Survey of elastic constant C12, minimum optical phonon frequency and density across crystals of space group P4/mmm

The table below lists the elastic constant C12, minimum optical phonon frequency and density of 11 crystals of space group P4/mmm, calculated with PET-OMat-S in UPET 0.3.1. The mean atomic mass is determined by the formula of each crystal and is therefore independent of the calculations.

| crystal | C12 (GPa) | min. optical phonon at Γ (cm⁻¹) | mean atomic mass (u) | density (g/cm³) |
|---|---|---|---|---|
| BaZrAl6 | 42.60 | -105.90 | 48.81 | 3.882 |
| Sn4Te3Se | 44.46 | -65.16 | 117.08 | 6.141 |
| Ta2CoRu | 183.62 | 62.36 | 130.48 | 14.175 |
| VMn5Co4 | 125.34 | 75.57 | 56.14 | 7.928 |
| Ta3Al5 | 143.39 | 82.74 | 84.72 | 8.541 |
| K2RuMoO6 | 97.72 | 106.33 | 37.12 | 5.034 |
| Sr2CrCuO4 | 104.72 | 115.18 | 44.35 | 5.262 |
| Fe6SiGe | 135.02 | 148.85 | 54.47 | 7.729 |
| Zr2HfTiN4 | 119.88 | 157.34 | 58.10 | 8.403 |
| Al2CoRu | 118.24 | 174.75 | 53.49 | 7.019 |
| ZrHfCN | 155.99 | 182.11 | 73.93 | 9.947 |

For most pairs of crystals in the table, the one with the higher density also has the higher elastic constant C12. One departure from the trend concerns Zr2HfTiN4 and Fe6SiGe. With 8.403 g/cm³ against 7.729 g/cm³, Zr2HfTiN4 has the higher density, but its elastic constant C12 (119.88 GPa) is lower than that of Fe6SiGe (135.02 GPa). Ta2CoRu shows the highest elastic constant C12 in the set, 183.62 GPa, while the lowest elastic constant C12, 42.60 GPa, is found for BaZrAl6. As is customary, the table reports imaginary phonon frequencies as negative values. A structure with one or more of these is not stable in the form given.